The table below lists minimum direct gap and refractive index at 193 nm for 9 crystals of three elements, all calculated with SCAN in VASP.

| crystal | structure | minimum direct gap (eV) | refractive index at 193 nm |
|---|---|---|---|
| NaNbO3 | P4mm | 2.9 | 1.2 |
| LiNbO3 | P4mm | 3.0 | 1.3 |
| CdSiAs2 | I-42d | 1.0 | 1.4 |
| MgSiAs2 | I-42d | 1.5 | 1.6 |
| AgNbO3 | P4mm | 2.0 | 1.6 |
| MgSiO3 | Cmcm | 6.0 | 2.0 |
| Ba2SnO4 | I4/mmm | 3.7 | 2.5 |
| Ca2GeO4 | I4/mmm | 4.3 | 2.5 |
| AgGaS2 | I-42d | 1.4 | 2.6 |

Sorting the table by minimum direct gap does not bring the refractive index at 193 nm into any clear order. If we split the table, the 3 crystals that contain niobium average 1.4 in refractive index at 193 nm, the remaining ones 2.1. Looking at the refractive index at 193 nm, AgGaS2 sits at the top with 2.6, while NaNbO3 is at the bottom with 1.2.